Volume per atom, density and formation energy in a set of crystals of space group C2/m

Using PBE in CP2K 2026.2, the volume per atom, density and formation energy were calculated for 8 crystals of space group C2/m, and these values make up the table below. The mean atomic mass is included for comparison, and it is obtained from the chemical formula rather than from the calculations.

| crystal | volume per atom (Å³) | density (g/cm³) | formation energy (eV/atom) | mean atomic mass (u) |
|---|---|---|---|---|
| MgMoPb2O6 | 13.068 | 8.014 | −1.80 | 63 |
| NaAg4Br5 | 25.877 | 5.480 | −0.71 | 85 |
| Cs2Ni2PdSe4 | 29.749 | 4.996 | −0.68 | 90 |
| HfMo5N6 | 10.457 | 9.823 | −0.64 | 62 |
| FeCoW4B4 | 10.302 | 14.400 | −0.43 | 89 |
| IrSe2 | 20.103 | 9.641 | −0.29 | 117 |
| CrMo3N2 | 11.662 | 8.730 | −0.28 | 61 |
| Ni3Ag2Sn2 | 17.872 | 8.352 | 0.12 | 90 |

The two ends of the range of volume per atom are Cs2Ni2PdSe4, with the largest volume per atom of 29.749 Å³, and FeCoW4B4, with the smallest volume per atom of 10.302 Å³. Crystals with a larger volume per atom tend to have a lower density, although this is a general tendency and not a strict rule.

When IrSe2 and MgMoPb2O6 are compared, the tendency is reversed: IrSe2 has the larger volume per atom, 20.103 Å³ against 13.068 Å³, yet its density is higher, 9.641 g/cm³ against 8.014 g/cm³. Density is the mean atomic mass divided by the volume per atom, so a larger volume per atom can be offset by heavier atoms. This is what happens for IrSe2: its average atomic mass is 117 u, compared with 63 u for MgMoPb2O6, which makes it the denser of the two even though its atoms take up more room. HfMo5N6 and FeCoW4B4 have nearly the same volume per atom (10.457 Å³ and 10.302 Å³), but their density differs clearly, being 9.823 g/cm³ for HfMo5N6 and 14.400 g/cm³ for FeCoW4B4. The mean volume per atom of the other crystals is 20.781 Å³, while the 3 that contain molybdenum reach a mean of 11.729 Å³. PBE usually gives volumes slightly larger than measured, and therefore densities that are slightly too low.